**Tabulated elastic constant C33, elastic constant C13, elastic constant C44 and maximum zone-centre phonon frequency without LO shift of crystals of space group R-3**

Calculations with PET-OMat-S, carried out in UPET 0.3.1, provide the elastic constant C33, elastic constant C13, elastic constant C44 and maximum zone-centre phonon frequency without LO shift of the 9 crystals of space group R-3 listed below.

| crystal | C33 (GPa) | C13 (GPa) | C44 (GPa) | max. phonon at Γ, no LO shift (cm⁻¹) |
|---|---|---|---|---|
| La3Ni2 | 56.77 | 36.5 | 6.98 | 127.0 |
| Al10CuMo | 202.28 | 71.0 | 20.92 | 379.4 |
| Li8TaO6 | 161.67 | 62.2 | 68.48 | 676.5 |
| La2AlRuO6 | 251.86 | 131.4 | 69.67 | 706.6 |
| Na2PtO6 | 132.56 | 61.6 | 20.42 | 774.1 |
| Li2TaSbO6 | 277.31 | 104.7 | 123.33 | 831.2 |
| Li2TaAsO6 | 305.00 | 115.4 | 134.97 | 843.6 |
| Li2TaPO6 | 325.12 | 134.0 | 152.22 | 902.3 |
| KV2SbO8 | 70.69 | −5.4 | 18.17 | 995.2 |

At 152.22 GPa, the elastic constant C44 of Li2TaPO6 is the highest in this set. That of La3Ni2, at 6.98 GPa, is the lowest. In general, crystals with a higher elastic constant C33 also have a higher elastic constant C44, although the relation is not strict. One exception is Al10CuMo, compared with Li8TaO6. Although the elastic constant C33 of Al10CuMo is higher (202.28 GPa against 161.67 GPa), its elastic constant C44 (20.92 GPa) is lower than that of Li8TaO6 (68.48 GPa).